My calculations with LDA in FLEUR MaX-R8.1 gave the Fermi velocity and density of states near the Fermi level of the 10 crystals that contain nitrogen shown in the table. Before these calculations, I had relaxed the crystal structures with PBEsol. Unlike the other columns, the mean atomic mass comes from the formula and not from the calculations.

| crystal | structure | mean Fermi velocity (×10⁵ m/s) | mean atomic mass (u) | DOS within 0.2 eV of the Fermi level (states/eV per atom) |
|---|---|---|---|---|
| TiTaCN | P4/mmm | 7.887 | 64 | 0.3 |
| WMoN2 | P-3m1 | 7.460 | 77 | 0.4 |
| TiNbCN | R3m | 6.382 | 42 | 0.3 |
| TaMoCN | R3m | 5.739 | 76 | 0.4 |
| TaMoN2 | Imm2 | 5.095 | 76 | 0.3 |
| HfWCN | P3m1 | 3.687 | 97 | 0.4 |
| FeN | zinc blende | 3.668 | 35 | 0.7 |
| ZrCrCN | P4/mmm | 3.161 | 42 | 0.7 |
| TiCrN2 | P-6m2 | 2.465 | 32 | 0.5 |
| ZrVCN | P3m1 | 2.314 | 42 | 0.8 |

At the top of the range for Fermi velocity is TiTaCN with 7.887 ×10⁵ m/s, and at the bottom is ZrVCN with 2.314 ×10⁵ m/s. Crystals with a higher Fermi velocity mostly have a lower density of states near the Fermi level, though this is a tendency and not a strict rule. I noticed at least one case that does not fit. With 7.460 ×10⁵ m/s, the Fermi velocity of WMoN2 is higher than the 5.095 ×10⁵ m/s of TaMoN2, but the density of states near the Fermi level of WMoN2 is higher, at 0.4 states/eV per atom against 0.3 states/eV per atom. I found that HfWCN and FeN are very close in Fermi velocity, with 3.687 ×10⁵ m/s and 3.668 ×10⁵ m/s, while the density of states near the Fermi level is 0.4 states/eV per atom for the first and 0.7 states/eV per atom for the second.